The values in the table were obtained from PBEsol calculations in GPAW 26.7.0 and cover the volume per atom, density and formation energy of 10 crystals of space group I-4. The mean atomic mass in the table was not a result of the calculations but followed from the formula of each crystal.

```
crystal,volume per atom (Å³),mean atomic mass (u),density (g/cm³),formation energy (eV/atom)
VZn2BAs4,19.4,61.52,5.259,0.092
TaZn2BAs4,20.3,77.78,6.357,0.113
GaInCu2Se4,22.9,78.44,5.689,-0.435
SiGe5N8,11.1,35.95,5.364,-0.259
MnGa2S4,21.2,46.09,3.607,-0.637
GeSnTe4,33.6,116.96,5.782,-0.002
NbZn2BAs4,20.3,66.77,5.472,0.096
ZnIn2Te4,32.5,115.06,5.883,-0.323
Al2CdS4,22.1,42.09,3.163,-0.977
Hf5SiN8,12.7,73.76,9.651,-1.418
```

In this set, the volume per atom was largest for GeSnTe4, with 33.6 Å³, and smallest for SiGe5N8, with 11.1 Å³. On the whole, the mean atomic mass was higher where the volume per atom was larger, although the tendency was not strict. Against this tendency, Al2CdS4 had a larger volume per atom than Hf5SiN8 (22.1 Å³ against 12.7 Å³) but a mean atomic mass that was lower (42.09 u against 73.76 u). It should be kept in mind that calculations of this kind do not establish that every crystal here can be made. Some are known only on paper.